**Calculated density of states near the Fermi level, volume per atom, Fermi velocity and density of crystals of space group R-3m**

The table lists density of states near the Fermi level, volume per atom, Fermi velocity and density for 9 crystals of space group R-3m, calculated with PBEsol in Quantum ESPRESSO.

```
crystal  DOS within 0.2 eV of the Fermi level (states/eV per atom)  volume per atom (Å³)  mean Fermi velocity (×10⁵ m/s)  density (g/cm³)
WMo                                                          0.754                  15.9                            6.86             14.6
TaNb                                                         1.415                  18.0                            5.30             12.6
Al3Ir                                                        0.397                  15.1                            6.33              7.5
ZrCrN2                                                       0.213                  10.0                            6.29              7.1
La2CF                                                        0.361                  19.0                            5.64              6.8
Zr2HC                                                        0.492                  12.5                            4.27              6.5
ZrSnS2                                                       0.562                  21.4                            5.48              5.3
LiNiO2                                                       0.600                   8.2                            1.62              4.9
Ba2N                                                         0.662                  33.6                            2.78              4.8
```

The highest density belongs to WMo (14.6 g/cm³), the lowest to Ba2N (4.8 g/cm³). Crystals whose density is higher tend to have a higher Fermi velocity as well. This does not hold for TaNb and ZrCrN2. Although TaNb has the higher density (12.6 g/cm³ against 7.1 g/cm³), its Fermi velocity of 5.30 ×10⁵ m/s is lower than the 6.29 ×10⁵ m/s of ZrCrN2.